Using UPET 0.3.1 with PET-MAD-S 1.6, we computed Poisson's ratio and mean nearest-neighbour distance for 11 crystals of space group Pmm2. The values follow.

```
crystal    Poisson's ratio  mean nearest-neighbour distance (Å)
Mg3CdSeS3             0.35                                2.482
Cu6SnPb               0.34                                2.594
In2CuAg               0.36                                2.817
Nb4CN3                0.22                                2.199
TaNbN2                0.19                                2.216
YScIn2N4              0.26                                2.299
AlInSbP               0.29                                2.526
YSc2InN4              0.22                                2.275
TaMoN2                0.26                                2.191
Zn3CdTe3S             0.30                                2.542
HfTi2VN4              0.22                                2.124
```

Where the mean nearest-neighbour distance is larger, the Poisson's ratio is usually higher too. This does not hold for YSc2InN4 and TaMoN2. Although YSc2InN4 has the larger mean nearest-neighbour distance (2.275 Å against 2.191 Å), its Poisson's ratio of 0.22 is lower than the 0.26 of TaMoN2. Likewise, TaNbN2 has a larger mean nearest-neighbour distance than HfTi2VN4 (2.216 Å versus 2.124 Å) but a lower Poisson's ratio (0.19 versus 0.22). Similar mean nearest-neighbour distance, different Poisson's ratio: TaNbN2 has 2.216 Å and 0.19, TaMoN2 has 2.191 Å and 0.26. The 6 crystals that contain nitrogen have a mean Poisson's ratio of 0.23, the others one of 0.33. Of all entries, In2CuAg has the highest Poisson's ratio, at 0.36, and TaNbN2 the lowest, at 0.19.